# Density and volume per atom calculated for crystals of space group R-3m that contain silicon

For 6 crystals of space group R-3m that contain silicon, we calculated the density and volume per atom with MACE-MPA-0, using MACE 0.3.16. The results are collected in the table below. Unlike the other columns, the mean atomic mass is fixed by the formula and was not calculated.

```
crystal  mean atomic mass (u)  density (g/cm³)  volume per atom (Å³)
HfTaSi2                 103.9            9.746                  17.7
ZrTaSi2                  82.1            7.602                  17.9
NiRuSi4                  45.4            5.239                  14.4
Si5GeN8                  23.2            4.413                   8.7
Zr4WSi5                  68.9            6.126                  18.7
TiTaSi2                  71.2            7.250                  16.3
```

Sorted by mean atomic mass, the crystals appear in exactly the same order as when sorted by density, without exception. Of all entries, HfTaSi2 shows the highest density and Si5GeN8 the lowest, at 9.746 g/cm³ and 4.413 g/cm³ respectively.